Listed here are 12 crystals that contain barium with their band gaps, calculated with RPBE in GPAW. We took the structures from earlier relaxations with PBEsol. The column for mean atomic mass is derived from the formula alone.

```
crystal             mean atomic mass (u)  band gap (eV)
BaSrPd4As4 (Cmmm)                  95.03          0.000
Ba3LaBi2 (Immm)                   161.48          0.000
BaAlPt (P-6m2)                    119.80          0.000
BaPtPb (P-6m2)                    179.87          0.000
Ba2Zr6BCl17 (I4/m)                 55.21          1.115
Ba3Mn2O8 (R-3m)                    49.99          1.201
Ba2HfTiO6 (P4/mmm)                 59.70          1.909
BaZr2SnO6 (Pmm2)                   53.45          2.857
Ba4ZrO6 (R-3c)                     66.96          3.330
BaSrZr2O6 (Pmm2)                   50.34          3.341
BaCaHf2O6 (P4/mmm)                 63.04          3.735
Ba3As2O8 (R-3m)                    53.06          4.416
```

Crystals with a higher mean atomic mass mostly have a smaller band gap. For BaCaHf2O6 and Ba3Mn2O8 the order is not as expected. BaCaHf2O6 has a higher mean atomic mass (63.04 u against 49.99 u) and a larger band gap (3.735 eV against 1.201 eV). A second deviation occurs for Ba4ZrO6 and Ba2Zr6BCl17. Although the mean atomic mass of Ba4ZrO6 is higher (66.96 u against 55.21 u), its band gap is larger (3.330 eV against 1.115 eV). Ba3Mn2O8 and BaSrZr2O6 are close in mean atomic mass (49.99 u, 50.34 u) but not in band gap (1.201 eV, 3.341 eV). Crystals that contain oxygen (7 of them) have a mean band gap of 2.970 eV, compared with 0.223 eV for the others.

The band gaps here come from RPBE, which usually gives values smaller than measured ones. Calculations of this kind do not establish that all these crystals can be made. Some of them exist only on paper.